The estimated Vickers hardness, Poisson's ratio and longitudinal speed of sound in this table come from PET-MAD-S 1.6 calculations in UPET 0.3.1 and cover 10 crystals of space group P-43m.

\begin{tabular}{lrrr}
\hline
crystal & estimated Vickers hardness (GPa) & Poisson's ratio & longitudinal speed of sound (km/s) \\
\hline
In4P3N & 4.5 & 0.33 & 4.775 \\
GaIn3N4 & 9.8 & 0.31 & 5.906 \\
In4As3P & 3.8 & 0.31 & 4.130 \\
AlIn3As4 & 4.3 & 0.29 & 4.309 \\
Al3GaSb4 & 4.0 & 0.28 & 4.361 \\
Ga4As3N & 6.8 & 0.27 & 5.074 \\
InB3P4 & 11.5 & 0.25 & 7.832 \\
Al4As3P & 6.3 & 0.25 & 6.099 \\
AlGa3P4 & 7.4 & 0.24 & 6.253 \\
Ga4As3P & 6.4 & 0.23 & 4.941 \\
\hline
\end{tabular}

I see a general tendency for a higher longitudinal speed of sound to go with a higher estimated Vickers hardness. One case against the trend: for Al4As3P the longitudinal speed of sound is 6.099 km/s and the estimated Vickers hardness is 6.3 GPa, for Ga4As3N the longitudinal speed of sound is 5.074 km/s and the estimated Vickers hardness is 6.8 GPa. The higher longitudinal speed of sound here comes with the lower estimated Vickers hardness. Estimated Vickers hardness ranges from 3.8 GPa for In4As3P up to 11.5 GPa for InB3P4. The estimated Vickers hardness along Al4As3P 6.3 GPa, Ga4As3P 6.4 GPa, In4As3P 3.8 GPa, where one element moves down its group, goes up at some steps and down at others.